Below are 8 crystals of three elements with their transverse speed of sound and Young's modulus. All values come from rVV10 calculations run in the unnamed code.

| crystal | structure | transverse speed of sound (km/s) | Young's modulus (GPa) |
|---|---|---|---|
| Ga4BiSb3 | I4mm | 1.2 | 24 |
| Na2ReCl6 | R-3 | 1.4 | 17 |
| Ge7SnTe4 | Cm | 1.8 | 45 |
| Sb4TeSe5 | Cm | 2.0 | 55 |
| Zn2HgS3 | P1 | 2.0 | 59 |
| Y2InCu | P4/mmm | 2.2 | 78 |
| Zn5HgS6 | P1 | 2.4 | 79 |
| TiInP2 | P4/mmm | 3.2 | 124 |

Sorting by Young's modulus roughly sorts by transverse speed of sound too: a higher Young's modulus mostly goes with a higher transverse speed of sound. Ga4BiSb3 and Na2ReCl6 break the pattern. Ga4BiSb3 has the higher Young's modulus, 24 GPa to 17 GPa, but its transverse speed of sound is lower, 1.2 km/s to 1.4 km/s. Of all entries, TiInP2 reaches the highest transverse speed of sound with 3.2 km/s, while Ga4BiSb3 stays at 1.2 km/s, the lowest value listed.